**Comparing volume per atom and maximum zone-centre phonon frequency without LO shift in crystals of space group R-3m**

We calculated the volume per atom and maximum zone-centre phonon frequency without LO shift of 19 crystals of space group R-3m with PET-OMat-S, using UPET. The results are shown in the table below. The column with the mean atomic mass is different from the others, because it depends only on the formula and not on any calculation.

```
crystal     mean atomic mass (u)  volume per atom (Å³)  max. phonon at Γ, no LO shift (cm⁻¹)
Ti2Fe4GeC                  50.47                10.979                                 345.2
Fe6CuSn4                   79.41                15.820                                 246.2
LuOF                       69.99                12.351                                 496.1
Al4NiPtRu2                 70.48                13.342                                 340.7
Sc2InB2N5                  29.64                 9.412                                 705.3
TaNb3C4                    63.46                11.380                                 637.8
CaPt4O8                    72.95                15.018                                 536.2
In2Pd3                    109.78                17.890                                 180.7
ZnNiSe2                    70.50                17.380                                 202.7
LiAl2AuPd4                 85.44                14.737                                 450.2
SrP2C                      40.39                31.297                                1248.7
Al2Ni2Ag                   55.84                13.848                                 325.8
CoNiC4                     27.61                 7.930                                 585.8
InFe2Co4Si                 61.29                12.223                                 371.1
HgSnSe2                   119.31                26.034                                 122.7
Li2Zn4NiPt                 66.15                13.458                                 386.1
In3BN4                     51.41                11.174                                 610.5
YInP2                      66.42                22.088                                 272.1
Ti4MoN5                    35.75                 9.695                                 562.4
```

As a rule, crystals with a higher maximum zone-centre phonon frequency without LO shift have a lower mean atomic mass, though the rule does not hold in every case. We can see an exception when we compare CaPt4O8 with Al2Ni2Ag. CaPt4O8 has the higher maximum zone-centre phonon frequency without LO shift (536.2 cm⁻¹ against 325.8 cm⁻¹), and yet its mean atomic mass of 72.95 u is higher than the 55.84 u of Al2Ni2Ag. A second exception appears when we compare LiAl2AuPd4 with YInP2. The maximum zone-centre phonon frequency without LO shift of LiAl2AuPd4 is 450.2 cm⁻¹, against 272.1 cm⁻¹ for YInP2, yet its mean atomic mass of 85.44 u is higher than the 66.42 u of YInP2. The crystal with the highest maximum zone-centre phonon frequency without LO shift is SrP2C (1248.7 cm⁻¹), and the one with the lowest maximum zone-centre phonon frequency without LO shift is HgSnSe2 (122.7 cm⁻¹).